The table lists the formation energy, volume per atom and net spin moment per atom of 9 crystals of space group P-3m1, calculated with PBE in VASP. The mean atomic mass comes from the formula alone, not from the calculations.

| crystal | formation energy (eV/atom) | volume per atom (Å³) | net moment per atom (μB) | mean atomic mass (u) |
|---|---|---|---|---|
| Fe5Pd | 0.12 | 12.72 | 2.272 | 64 |
| Fe5Pt | 0.08 | 12.83 | 2.265 | 79 |
| Fe5Ni | 0.10 | 11.76 | 2.237 | 56 |
| Mn2Pd3Sn | -0.31 | 16.13 | 1.427 | 91 |
| Al2Co | -0.03 | 14.13 | 0.460 | 38 |
| Ti5V2Ag21 | 0.25 | 17.76 | 0.252 | 93 |
| Zr4Ni2P5 | -1.19 | 16.68 | 0.001 | 58 |
| V2Zn9Al3 | -0.07 | 16.08 | 0.000 | 55 |
| Ca3Zn2Co2P4 | -0.72 | 18.41 | 0.000 | 45 |

The net spin moment per atom tends to fall as the volume per atom rises. Compare Ti5V2Ag21 with V2Zn9Al3: the volume per atom is 17.76 Å³ and 16.08 Å³, so Ti5V2Ag21 has the larger volume per atom. The net spin moment per atom of Ti5V2Ag21 (0.252 μB) is nevertheless larger than that of V2Zn9Al3 (0.000 μB). Compare Mn2Pd3Sn and V2Zn9Al3: volume per atom 16.13 Å³ and 16.08 Å³, net spin moment per atom 1.427 μB and 0.000 μB. The first pair is close, the second is not.